**Elastic constant C11, Drude plasma energy, transverse speed of sound and shear modulus for a set of crystals that contain selenium**

The values of elastic constant C11, Drude plasma energy, transverse speed of sound and shear modulus in this table are calculated, not measured. They come from PBEsol runs in the unnamed code for 9 crystals that contain selenium.

```
crystal,structure,C11 (GPa),Drude plasma energy (eV),transverse speed of sound (km/s),shear modulus (GPa)
NiSe,NiAs type,188.7,5.3,1.970,30
YSe,rock salt,218.0,6.5,2.389,35
LaSe,rock salt,195.3,5.5,2.295,35
Sc2TeSe,R-3m,124.2,3.1,2.580,37
ScSe,rock salt,223.6,6.1,2.884,44
Sc2SeS,R-3m,160.0,4.0,3.328,50
ScSe,NiAs type,138.7,3.7,3.244,54
Sc2AsSe,R-3m,163.2,4.8,3.337,57
Sc2PSe,R-3m,178.0,4.6,3.811,64
```

The elastic constant C11 and the Drude plasma energy tend to rise together. Some crystals do not follow this. ScSe (rock salt) and YSe do not fit the tendency. The elastic constant C11 is 223.6 GPa for ScSe (rock salt) and 218.0 GPa for YSe. The Drude plasma energy is 6.1 eV for ScSe (rock salt) and 6.5 eV for YSe, so the Drude plasma energy of ScSe (rock salt) is lower.

ScSe (rock salt) 6.1 eV, YSe 6.5 eV, LaSe 5.5 eV: one element is replaced by the one below it in the same group. The Drude plasma energy follows no single direction. YSe has the highest Drude plasma energy in the table, at 6.5 eV. Sc2TeSe has the lowest, at 3.1 eV. Split the table into the 6 crystals that contain scandium and the rest. The mean Drude plasma energy is 4.4 eV for the first group and 5.8 eV for the second.